**Results for minimum direct gaps of crystals that contain sulfur**

The table lists the minimum direct gaps of 10 crystals that contain sulfur, as calculated with LDA in FLEUR. Before the values were calculated, the structures were relaxed with r2SCAN+rVV10. The mean atomic mass is included for reference and follows from the formula rather than from the calculations.

```
crystal            minimum direct gap (eV)  mean atomic mass (u)
Ga2SeS (P-6m2)                       0.968                  62.6
Ge4Se3S (Pm)                         0.867                  69.9
PbS (Cmcm)                           0.996                 119.6
Sc2Ge2S5 (P-3m1)                     0.824                  43.9
WMo3S8 (Pmm2)                        1.496                  60.7
Sn2SeS (Pmc2_1)                      0.915                  87.1
GeBi2Sb2S7 (P3m1)                    0.486                  79.9
Pb2SeS (Amm2)                        0.827                 131.4
SnS (P4/nmm)                         0.432                  75.4
HgPbS2 (P3m1)                        0.739                 118.0
```

The minimum direct gap ranges from 0.432 eV for SnS to 1.496 eV for WMo3S8. No clear relation between the minimum direct gap and the mean atomic mass is seen in this table. For Sc2Ge2S5 and Pb2SeS, the minimum direct gaps of 0.824 eV and 0.827 eV are close, whereas the mean atomic masses, 43.9 u and 131.4 u, are not.